**Table of mean nearest-neighbour distance and density of states near the Fermi level for sheets that contain tellurium**

We now look at 16 sheets that contain tellurium. Their mean nearest-neighbour distance and density of states near the Fermi level, as given below, come from PBE calculations carried out in VASP.

```
crystal        mean nearest-neighbour distance (Å)  DOS within 0.2 eV of the Fermi level (states/eV per atom)
PbTeS                                         2.92                                                       0.95
Nb2TeSe3                                      2.64                                                       0.87
PtMoTe2S2                                     2.51                                                       0.73
NbWTe2S2                                      2.54                                                       0.62
ReWTe2S2                                      2.51                                                       0.49
HfPbTe2Se2                                    2.77                                                       0.40
GaGeBiTe4                                     2.91                                                       0.34
ReWTe4                                        2.71                                                       0.34
ZrTe2                                         2.92                                                       0.30
ZrPtTe2S2                                     2.55                                                       0.30
Ga2TeSe2                                      2.64                                                       0.29
Re2TeSe3                                      2.55                                                       0.29
ZrSnTe2Se2                                    2.79                                                       0.28
Ti2Si2TeSe3S4                                 2.41                                                       0.27
In2TeSeS                                      2.74                                                       0.24
YTe3                                          3.14                                                       0.24
```

For this set of crystals, the density of states near the Fermi level and the mean nearest-neighbour distance vary without any clear link between them.